# Computed mean nearest-neighbour distance and minimum direct gap of films with (10-10) faces that contain oxygen

All values in the table come from PBE calculations in VASP, and they cover the mean nearest-neighbour distance and minimum direct gap of 8 films with (10-10) faces that contain oxygen.

\begin{tabular}{lrrrr}
\hline
crystal & crystal structure & film & mean nearest-neighbour distance (Å) & minimum direct gap (eV) \\
\hline
HfSiO4(10-10) & P6\_3mc & 5.1 Å & 1.70 & 4.528 \\
SiO2(10-10) & R32 & 4.6 Å & 1.62 & 3.691 \\
MgO(10-10) & P6\_3/mmc & 9.1 Å & 2.00 & 3.013 \\
Ce2ZrO6(10-10) & P-3m1 & 6.6 Å & 2.12 & 1.885 \\
ZnO(10-10) & wurtzite & 5.7 Å & 1.90 & 1.304 \\
NaInO2(10-10) & R-3m & 5.7 Å & 2.14 & 0.686 \\
Zn3Te2O(10-10) & – & 11 Å, O at the surface & 2.34 & 0.593 \\
Zn3CdO4(10-10) & – & 11 Å, Cd at the surface & 2.00 & 0.370 \\
\hline
\end{tabular}

On the whole, the mean nearest-neighbour distance falls as the minimum direct gap rises in this table. NaInO2(10-10) and Zn3CdO4(10-10) go the other way. The minimum direct gap is 0.686 eV for NaInO2(10-10) and 0.370 eV for Zn3CdO4(10-10), so larger for NaInO2(10-10), but the mean nearest-neighbour distance of NaInO2(10-10) is larger, 2.14 Å against 2.00 Å. Looking at mean nearest-neighbour distance, Zn3Te2O(10-10) comes out highest at 2.34 Å and SiO2(10-10) lowest at 1.62 Å.